# Point defects in crystals that contain gallium, calculated defect formation energy and maximum shift of a host atom

Logged here are 14 point defects in crystals that contain gallium with their defect formation energy and maximum shift of a host atom, computed at the PET-MAD-S 1.6 level using UPET 0.3.1.

```
crystal,crystal structure,defect,defect formation energy (eV),max. shift of a host atom (Å)
Al5Ga3Sb8,Cm,"Al-on-Sb antisite (site 6 of 6), cell of 32 atoms",1.91,0.180
Ga3Sb2As,P3m1,"Ga-on-As antisite, cell of 24 atoms",1.43,0.095
Al2GaAs3,Imm2,"Al vacancy, cell of 29 atoms",4.42,0.147
Ga5BAs6,Pmm2,"B-on-As antisite (site 1 of 4), cell of 24 atoms",2.54,0.372
Ti6GaPb,P-6m2,"Pb-on-Ti antisite (site 2 of 2), cell of 24 atoms",1.25,0.159
GaInSbAs,Pm,"Ga-on-In antisite (site 2 of 2), cell of 32 atoms",-0.10,0.133
Ga2SbAs,P-4m2,"F interstitial, cell of 33 atoms",-2.01,0.105
GaAs,Pa-3,"Ga-on-As antisite, cell of 32 atoms",0.84,0.240
Ga4P3N,P-43m,"F interstitial, cell of 33 atoms",-1.75,0.111
BaCaGa4P4,P-3m1,"Ca interstitial, cell of 31 atoms",-0.18,0.267
MgGa3,P6_3/mmc,"H interstitial, cell of 25 atoms",0.42,0.611
LiMg2Ga,Heusler,"Li-on-Ga antisite, cell of 32 atoms",0.87,0.029
ZrTi2Ga4,I4/mmm,"Ti vacancy, cell of 27 atoms",2.15,0.110
GaB2As3,P3m1,"B-on-As antisite (site 5 of 6), cell of 36 atoms",2.69,0.425
```

For defect formation energy, the extremes are the Al vacancy in Al2GaAs3 at 4.42 eV and the F interstitial in Ga2SbAs at -2.01 eV, the former being the highest and the latter the lowest in the set. Defect formation energy and maximum shift of a host atom do not appear to be connected in any clear way across these crystals. Neutral defects throughout. The energies assume atoms are exchanged with the pure elements.